Each row of the table corresponds to one of 14 sheets that contain sulfur and gives its electron affinity, ionisation energy and band gap. The values were calculated with HSEsol using VASP. The crystal structures used here had already been relaxed with PBE+D3(BJ) before these calculations were run.

```
crystal                         form  electron affinity (eV)  ionisation energy (eV)  band gap (eV)
WS2                         2 layers                    3.79                     5.7            1.9
TiS3                    single layer                    4.78                     5.9            1.1
MoS2          turned 180°, S over Mo                    4.10                     5.9            1.8
Sb2S3                       2 layers                    5.11                     5.9            0.8
WMoS4                   single layer                    3.88                     6.3            2.4
HfTiS4                  single layer                    5.45                     6.5            1.1
GaS            turned 180°, S over S                    3.72                     6.6            2.9
InS                         2 layers                    4.46                     6.7            2.2
ZrHfS4                      2 layers                    5.19                     6.9            1.7
ZrS2     parallel, S over a deeper S                    5.20                     6.9            1.7
ScBiS3                  single layer                    4.22                     7.0            2.8
PtS2                    single layer                    4.44                     7.1            2.7
ZrSnS4                      2 layers                    6.29                     7.2            0.9
SnS2          turned 180°, S over Sn                    5.17                     7.4            2.2
```

The electron affinity ranges from 3.72 eV for GaS up to 6.29 eV for ZrSnS4. Across the table, crystals with a larger band gap tend to have a smaller electron affinity, although the trend is not strict. One departure from this trend is PtS2: its band gap of 2.7 eV is larger than that of WS2 (1.9 eV), yet its electron affinity, 4.44 eV, is larger than the 3.79 eV of WS2. The 3 crystals that contain zirconium have a mean electron affinity of 5.56 eV, compared with 4.47 eV for the rest.